**Calculation of density and band gap for crystals that contain sulfur**

Calculated values of the density and band gap are reported here for 11 crystals that contain sulfur. All calculations were carried out in VASP 6.6.1 at the PBEsol level.

| crystal | structure | density (g/cm³) | band gap (eV) |
|---|---|---|---|
| CdSbS2Br | C2/m | 5.26 | 1.54 |
| Al2CuAgS4 | I-4 | 3.80 | 1.65 |
| ZnCuS2 | P3m1 | 4.44 | 0.00 |
| HfWS4 | Cmmm | 6.80 | 0.00 |
| Mg4Pb4SeS7 | Cm | 4.75 | 1.28 |
| CuHgSeS | P3m1 | 6.97 | 0.00 |
| Zn4Se3S | R3m | 5.10 | 1.30 |
| MgZn5Se3S3 | P3m1 | 4.43 | 1.55 |
| Zn6Se5S | Cm | 5.18 | 1.34 |
| In4Te2SeS | Fmm2 | 6.03 | 0.00 |
| Hg5SeS4 | I-4m2 | 7.67 | 0.00 |

The highest density in the table is found for Hg5SeS4 (7.67 g/cm³), the lowest for Al2CuAgS4 (3.80 g/cm³). Where the band gap is larger, the density is mostly lower. Against the trend, a larger band gap is found for CdSbS2Br than for ZnCuS2 (1.54 eV and 0.00 eV), whereas the density of CdSbS2Br is higher: 5.26 g/cm³, compared with 4.44 g/cm³. Averaged over the 4 crystals that contain zinc, the density is 4.79 g/cm³, while the remaining crystals average 5.90 g/cm³. With PBEsol, band gaps are usually obtained that are smaller than the measured values.